### Mean nearest-neighbour distance, lattice parameter c and density across crystals of space group R-3c that contain arsenic

The table below gives mean nearest-neighbour distance, lattice parameter c and density for 9 crystals of space group R-3c that contain arsenic, all calculated with PBEsol using VASP 6.6.1.

| crystal | mean nearest-neighbour distance (Å) | c (Å) | density (g/cm³) |
|---|---|---|---|
| LaWAs3 | 2.60 | 14.70 | 8.2 |
| LuWAs3 | 2.56 | 13.96 | 9.4 |
| WSbAs3 | 2.55 | 14.18 | 8.5 |
| InWAs3 | 2.54 | 15.34 | 8.2 |
| Sr3LiAsO6 | 2.07 | 10.92 | 5.1 |
| LuAsO3 | 2.01 | 14.79 | 7.3 |
| NiAsO3 | 1.85 | 13.73 | 5.7 |
| AgAsO3 | 1.82 | 15.60 | 5.3 |
| LiAsO3 | 1.75 | 14.57 | 3.9 |

Between lattice parameter c and mean nearest-neighbour distance there is no clear pattern in this table.